### Calculated minimum direct gap, electron affinity and ionisation energy for sheets that contain sulfur

Calculations with rVV10 in VASP give the minimum direct gap, electron affinity and ionisation energy of the 7 sheets that contain sulfur shown in the table. Structural relaxation was carried out separately, with PBE+D3(BJ), prior to these calculations.

\begin{tabular}{lrrrr}
\hline
crystal & form & minimum direct gap (eV) & electron affinity (eV) & ionisation energy (eV) \\
\hline
MoS2 & 3 layers & 1.74 & 4.442 & 5.41 \\
GaInSeS & single layer & 1.22 & 4.709 & 5.93 \\
Hf2SeS3 & single layer & 0.90 & 5.213 & 6.05 \\
Hf3SeS5 & 2 layers & 1.04 & 5.256 & 6.13 \\
Sn3Se2S4 & single layer & 0.89 & 5.326 & 6.22 \\
TiS2 & 2 layers & 0.90 & 6.190 & 6.59 \\
SiSn3S8 & 2 layers & 1.17 & 5.486 & 6.64 \\
\hline
\end{tabular}

In general, the higher the ionisation energy, the larger the electron affinity, although the trend is not strict. Compare SiSn3S8 and TiS2: the ionisation energy is 6.64 eV for SiSn3S8 and 6.59 eV for TiS2, so SiSn3S8 has the higher ionisation energy. Its electron affinity, however, is smaller: 5.486 eV against 6.190 eV. Reading down the ionisation energy column, the highest value is that of SiSn3S8, 6.64 eV, and the lowest value is that of MoS2, 5.41 eV.